Elastic constant C11 and density in crystals that contain bismuth

I ran PBE+D3(BJ) calculations in CP2K on 8 crystals that contain bismuth to get their elastic constant C11 and density. The table gives the results.

```
crystal      structure  C11 (GPa)  density (g/cm³)
BaBiSe2Br         I4mm         47            5.519
AlInBi2           P3m1         63            6.596
Ga2In2Bi3As        R3m         63            6.718
RbBiO2            R-3m        133            7.144
CsBiO2            R-3m        131            7.565
Bi2Te3            R-3m         77            7.812
Bi2SeO2         I4/mmm        159            9.291
Ag2Bi3           P-3m1         74           10.321
```

In this set the density is lowest for BaBiSe2Br (5.519 g/cm³) and highest for Ag2Bi3 (10.321 g/cm³). I see the elastic constant C11 and the density rising together in most cases: a crystal with a higher elastic constant C11 usually has a higher density. RbBiO2 does not fit this: its elastic constant C11 is higher than that of Ag2Bi3 (133 GPa against 74 GPa), yet its density is lower (7.144 g/cm³ against 10.321 g/cm³).